Crystals that contain molybdenum: density, formation energy and mean nearest-neighbour distance

Below are calculated values of density, formation energy and mean nearest-neighbour distance for 12 crystals that contain molybdenum. The calculations used PBEsol in VASP. Mean atomic masses are taken from the formulas.

| crystal | structure | density (g/cm³) | mean atomic mass (u) | formation energy (eV/atom) | mean nearest-neighbour distance (Å) |
|---|---|---|---|---|---|
| HfNbCr2Mo4 | P4/mmm | 10.496 | 94.90 | 0.0616 | 2.684 |
| NbW4MoSi8Ge4 | Amm2 | 9.460 | 79.97 | -0.3492 | 2.621 |
| Al2Mo5 | R-3m | 8.340 | 76.24 | -0.0799 | 2.611 |
| Mo2Si3Ge | Amm2 | 7.059 | 58.13 | -0.4927 | 2.599 |
| ScMnCoMo | P4mm | 7.643 | 63.69 | -0.0435 | 2.562 |
| TiMo2Si6 | C222 | 5.617 | 45.36 | -0.6123 | 2.514 |
| Al2FeCo4Mo | R-3m | 7.784 | 55.19 | -0.2700 | 2.443 |
| Ti2MoCN2 | P-3m1 | 6.640 | 38.62 | -1.2198 | 2.110 |
| Ti3Mo2N5 | I4/mmm | 7.059 | 40.55 | -1.3032 | 2.107 |
| NaMo2O4 | spinel | 5.443 | 39.84 | -1.6409 | 2.081 |
| Li2TiMoO6 | R3 | 4.226 | 25.37 | -2.4737 | 1.862 |
| Li4MoH4 | I4/m | 2.511 | 14.19 | -0.1406 | 1.829 |

- Where the density is higher, the mean atomic mass is mostly higher too.
- Al2FeCo4Mo has a higher density than Mo2Si3Ge, at 7.784 g/cm³ against 7.059 g/cm³. Yet its mean atomic mass is lower, at 55.19 u against 58.13 u.
- Mo2Si3Ge is less dense than Al2FeCo4Mo although its atoms are heavier. The reason is volume. Each atom of Mo2Si3Ge occupies 13.675 Å³, each atom of Al2FeCo4Mo 11.774 Å³. Since density is mass over volume per atom, the extra room outweighs the extra mass.